The minimum direct gap and volume per atom of 11 crystals of 5 elements are given in the table below. None of these values is measured: each was calculated with r2SCAN+D3(BJ)-ATM in the unnamed plane-wave code. These results do not show whether all of the crystals can be made in practice, and some of them have only been proposed on paper.

| crystal | minimum direct gap (eV) | volume per atom (Å³) |
|---|---|---|
| KSrCO3F (P-6m2) | 4.8 | 15.9 |
| YAlGaInO6 (R3) | 3.6 | 10.6 |
| SrCaZrTiO6 (P-42c) | 3.2 | 12.5 |
| CaMg2ZnCd2S6 (Cm) | 2.7 | 24.0 |
| ZnH10C10Br4N2 (P2_1/c) | 2.0 | 13.6 |
| Zn3CdSiSnO8 (R3m) | 1.8 | 11.1 |
| Sr2ZnCu2S2O2 (I4/mmm) | 1.7 | 15.5 |
| H5SeC9ClO (P-1) | 1.3 | 11.4 |
| BaNaTiBiO6 (F-43m) | 1.3 | 13.2 |
| TeH5C9ClO (P-1) | 1.1 | 12.2 |
| AlGaIn2Sb3As (Cm) | 0.5 | 30.0 |

KSrCO3F comes out with the largest minimum direct gap in the table, 4.8 eV, whilst AlGaIn2Sb3As has the smallest minimum direct gap, 0.5 eV. In this table there is no clear relationship between the volume per atom and the minimum direct gap.